## Point defects in crystals that contain oxygen: defect formation energy and gap between filled and empty levels

For 13 point defects in crystals that contain oxygen, defect formation energy and gap between filled and empty levels were calculated with the unnamed plane-wave code at the PBEsol level, and the results are collected below.

| crystal | crystal structure | defect | defect formation energy (eV) | gap between filled and empty levels (eV) |
|---|---|---|---|---|
| Si3CO8 | C2 | O vacancy (site 2 of 4), cell of 23 atoms | 4.59 | 5.6 |
| Ba4Ti2PtO10 | Cmce | H interstitial, cell of 35 atoms | 0.62 | 0.6 |
| Ta2O5 | Cm | Ta interstitial, cell of 43 atoms | 2.18 | 0.0 |
| La2LuYO6 | Pm | La interstitial, cell of 31 atoms | 5.92 | 0.0 |
| ZrTi3O8 | P2 | Ti vacancy (site 1 of 3), cell of 23 atoms | 15.74 | 0.1 |
| Ba2TaAlO6 | Fm-3m | Ta vacancy, cell of 39 atoms | 17.25 | 0.0 |
| BaAg2O2 | I4_1/amd | Ag interstitial, cell of 31 atoms | 2.26 | 0.0 |
| MgZnO2 | R-3m | Mg-on-Zn antisite, −1.5% biaxial strain in the (0001) plane, cell of 28 atoms | -2.87 | 2.8 |
| ScAl3O6 | Cm | O vacancy (next to 3 Al and 1 Sc), cell of 29 atoms | 6.59 | 2.1 |
| In2O3 | R-3c | H interstitial, cell of 41 atoms | 0.46 | 0.0 |
| GeSn3O8 | P2/m | Sn-on-Ge antisite, cell of 48 atoms | -0.27 | 1.1 |
| Rb2IBrO6 | R3m | I interstitial, cell of 31 atoms | 1.75 | 0.0 |
| HfTiO4 | C2/m | H interstitial, cell of 37 atoms | 0.72 | 0.2 |

No clear connection between gap between filled and empty levels and defect formation energy appears in these results.

Each defect is neutral, and its energy is for atoms exchanged with the pure elements.